## Density of states near the Fermi level and mean nearest-neighbour distance of crystals that contain phosphorus: calculated values

The table below lists the density of states near the Fermi level and mean nearest-neighbour distance of 12 crystals that contain phosphorus, as they were calculated with PBE+rVV10L in VASP. The column with the mean atomic mass did not come from the calculations but from the formulas.

| crystal | structure | mean atomic mass (u) | DOS within 0.2 eV of the Fermi level (states/eV per atom) | mean nearest-neighbour distance (Å) |
|---|---|---|---|---|
| TaWMoP3 | P-6 | 92.3 | 0.332 | 2.47 |
| SnP | rock salt | 74.8 | 0.326 | 2.78 |
| TaVMoP3 | P-6 | 70.1 | 0.490 | 2.43 |
| ZrZnP | P-62m | 62.5 | 0.584 | 2.55 |
| ZrMoP2 | Imm2 | 62.3 | 0.282 | 2.51 |
| NbP | WC type | 61.9 | 0.255 | 2.54 |
| SnP3 | R-3m | 52.9 | 0.236 | 2.35 |
| InP3 | R-3m | 51.9 | 0.130 | 2.33 |
| Zn3P2 | Pn-3m | 51.6 | 0.129 | 2.46 |
| GeP3 | R-3m | 41.4 | 0.223 | 2.30 |
| AsP4 | I4/mmm | 39.8 | 0.369 | 2.31 |
| Li2MnCoP2 | P-4m2 | 31.6 | 0.552 | 2.34 |

The mean nearest-neighbour distance ranged from 2.30 Å for GeP3 to 2.78 Å for SnP. Where the mean atomic mass was higher, the mean nearest-neighbour distance was mostly larger too. An exception was found in TaWMoP3 and ZrZnP. Although the mean atomic mass was higher for TaWMoP3 (92.3 u) than for ZrZnP (62.5 u), the mean nearest-neighbour distance of TaWMoP3 was smaller: 2.47 Å against 2.55 Å.